We calculated minimum direct gaps for 12 crystals of space group I4/mmm. The method was PBE. The program was Quantum ESPRESSO 7.5. The results are listed below. The input structures had been relaxed with PBEsol. Unlike the other columns, the mean atomic mass needs no calculation. It is fixed by the formula.

```json
[
  {"crystal": "Ca2GeO4", "minimum direct gap (eV)": 3.8, "mean atomic mass (u)": 30.97},
  {"crystal": "Al2GaN3", "minimum direct gap (eV)": 3.5, "mean atomic mass (u)": 27.62},
  {"crystal": "Ba3Zr2O7", "minimum direct gap (eV)": 3.3, "mean atomic mass (u)": 58.87},
  {"crystal": "Cs2HgO2", "minimum direct gap (eV)": 2.4, "mean atomic mass (u)": 99.68},
  {"crystal": "K2HgO2", "minimum direct gap (eV)": 2.3, "mean atomic mass (u)": 62.16},
  {"crystal": "Rb2HgO2", "minimum direct gap (eV)": 2.2, "mean atomic mass (u)": 80.70},
  {"crystal": "Ga2InN3", "minimum direct gap (eV)": 1.5, "mean atomic mass (u)": 49.38},
  {"crystal": "Lu2InN3", "minimum direct gap (eV)": 0.9, "mean atomic mass (u)": 84.46},
  {"crystal": "Sr2ZnN2", "minimum direct gap (eV)": 0.8, "mean atomic mass (u)": 53.73},
  {"crystal": "Y2InN3", "minimum direct gap (eV)": 0.8, "mean atomic mass (u)": 55.78},
  {"crystal": "Y2GaN3", "minimum direct gap (eV)": 0.8, "mean atomic mass (u)": 48.26},
  {"crystal": "Sc2InN3", "minimum direct gap (eV)": 0.6, "mean atomic mass (u)": 41.13}
]
```

The mean atomic mass does not follow the minimum direct gap in any clear way here.